The table lists the density, refractive index and elastic constant C12 of 13 crystals of space group P-3m1, calculated with PBEsol in VASP. These results do not establish that every crystal listed can be made. Some exist only as computed structures.

```
crystal      density (g/cm³)  long-wavelength refractive index  C12 (GPa)
BaMgAg2P2O8             5.45                               1.9       83.9
Y2Se3                   5.34                               3.0       55.3
Rb2PdC2                 3.87                               2.3       17.5
Ca3SeS2                 3.12                               2.3       29.6
Sr3ZrTi2O9              5.24                               2.4      105.8
SrCa2N2                 3.58                               2.5       53.5
BaSr2Ti3O9              5.51                               2.6      105.6
Rb2AgI3                 4.65                               2.0       21.1
Sc2GaInO6               5.05                               2.2      210.1
LaLuO3                  8.58                               2.2      158.2
SrCa2Te3                4.64                               2.6       20.2
Ba3HfSn2O9              7.58                               2.1       92.7
Y2InN3                  6.77                               3.0      105.1
```

- Across the table, a higher density and a higher elastic constant C12 generally occur together.
- Ba3HfSn2O9 runs against this trend: its density is higher than that of Sc2GaInO6 (7.58 g/cm³ against 5.05 g/cm³), yet its elastic constant C12 is lower (92.7 GPa against 210.1 GPa).
- Averaged over the 6 crystals that contain oxygen, the elastic constant C12 is 126.0 GPa, against 43.2 GPa for the rest.
- Rb2PdC2 sits at the bottom of the elastic constant C12 range with 17.5 GPa, and Sc2GaInO6 at the top with 210.1 GPa.